**The change in volume per atom and distance to the site's neighbours of point defects in crystals that contain oxygen, as calculated**

All values in the table come from PET-OMAD-S calculations in UPET, and they cover the change in volume per atom and distance to the site's neighbours of 7 point defects in crystals that contain oxygen.

| crystal | crystal structure | defect | change in volume (%) | mean distance to neighbours (Å) |
|---|---|---|---|---|
| In2O3 | R-3c | 25% Ga | −6.647 | 2.027 |
| AuPO4 | C2/c | 4.17% Se | 4.878 | 2.200 |
| Bi2SeO2 | I4/mmm | 10% In | −1.067 | 2.248 |
| HfO2 | P4_2/nmc | 12.5% Si, +3% biaxial strain in the (001) plane | −3.428 | 1.702 |
| GeO2 | rutile | 6.25% Pb | 2.938 | 2.096 |
| LiTiO2 | R-3m | 14.3% Bi | 7.324 | 2.271 |
| CoPtO2 | R-3m | In-doped, cell of 28 atoms | 4.252 | 2.089 |

There is a tendency for a larger distance to the site's neighbours to come with a larger change in volume per atom. Bi2SeO2 with 10% In and In-doped CoPtO2 go the other way. The distance to the site's neighbours is 2.248 Å for Bi2SeO2 with 10% In and 2.089 Å for In-doped CoPtO2, so larger for Bi2SeO2 with 10% In, but the change in volume per atom of Bi2SeO2 with 10% In is smaller, −1.067 % against 4.252 %. Of all the crystals here, LiTiO2 with 14.3% Bi has the largest change in volume per atom (7.324 %) and In2O3 with 25% Ga the smallest (−6.647 %).